Crystals that contain tin: band gaps

The table lists the band gaps of 13 crystals that contain tin, which we calculate with r2SCAN+D3(BJ) in GPAW. We derive the mean atomic mass from the formula, not from the calculations.

| crystal | mean atomic mass (u) | band gap (eV) |
|---|---|---|
| PtSnSe4 (P-3m1) | 105 | 0.169 |
| Hf2Sn2Te3Se2S3 (Pm) | 103 | 0.000 |
| ZrPtSn2Se8 (P2/m) | 96 | 0.488 |
| SnBr4 (P2_1/c) | 88 | 2.983 |
| TaW2SnS8 (P3m1) | 77 | 0.000 |
| CaHg2SnO5 (P3m1) | 71 | 0.000 |
| CdSn3O4 (Pmm2) | 67 | 0.000 |
| HfSn3S8 (P-3m1) | 66 | 1.027 |
| Sn4SeS7 (P3m1) | 65 | 0.969 |
| TiSn2Se2S4 (P3m1) | 63 | 0.437 |
| TiTaSnS6 (R3) | 60 | 0.000 |
| NbSnS4 (P3m1) | 57 | 0.000 |
| MgSn3O4 (Pmm2) | 56 | 0.572 |

The band gap does not follow the mean atomic mass in any clear way here.